Crystals of space group C2/m: volume per atom and maximum zone-centre phonon frequency without LO shift

This entry records calculated volume per atom and maximum zone-centre phonon frequency without LO shift for 6 crystals of space group C2/m. All values were obtained with PBEsol as implemented in VASP.

| crystal | volume per atom (Å³) | max. phonon at Γ, no LO shift (cm⁻¹) |
|---|---|---|
| Al3Ni2Rh | 12.30 | 386.12 |
| TiO2 | 11.84 | 836.83 |
| Al5Ni | 14.64 | 395.54 |
| SnPb3 | 29.20 | 94.54 |
| CoRh | 12.04 | 260.65 |
| LuGaO3 | 12.00 | 701.63 |

There is a general tendency for the maximum zone-centre phonon frequency without LO shift to be lower in crystals whose volume per atom is larger. Comparing Al5Ni with CoRh gives a counterexample. The volume per atom is larger for Al5Ni (14.64 Å³ against 12.04 Å³), while the maximum zone-centre phonon frequency without LO shift is higher (395.54 cm⁻¹ against 260.65 cm⁻¹). For CoRh and LuGaO3 the volume per atom is 12.04 Å³ and 12.00 Å³, nearly equal, whereas the maximum zone-centre phonon frequency without LO shift is clearly different, 260.65 cm⁻¹ and 701.63 cm⁻¹. The volume per atom ranges from 11.84 Å³ for TiO2 to 29.20 Å³ for SnPb3.